**Crystals of space group Pmn2_1: band gap and volume per atom**

For 14 crystals of space group Pmn2_1, the table reports the band gap and volume per atom, computed at the r2SCAN level in VASP 6.6.1.

```
crystal,band gap (eV),volume per atom (Å³)
HfSnO4,3.05,12.28
Mg2TeSe,2.60,29.72
InHO2,2.54,10.05
MgZnO2,2.38,11.82
Mg2GaAgSe4,2.06,25.60
AlCuSe2,0.25,21.81
InCuAg2,0.00,16.92
NbHN,0.00,9.38
ZnSnN2,0.00,13.65
TiPtSi2,0.00,14.38
Ti2PdPtSi2,0.00,14.74
CdCu2SiO4,0.00,11.89
NiIrGe,0.00,13.22
Ga2AsN,0.00,16.32
```

The volume per atom ranges from 9.38 Å³ for NbHN to 29.72 Å³ for Mg2TeSe. In this table, the band gap and the volume per atom show no clear relation.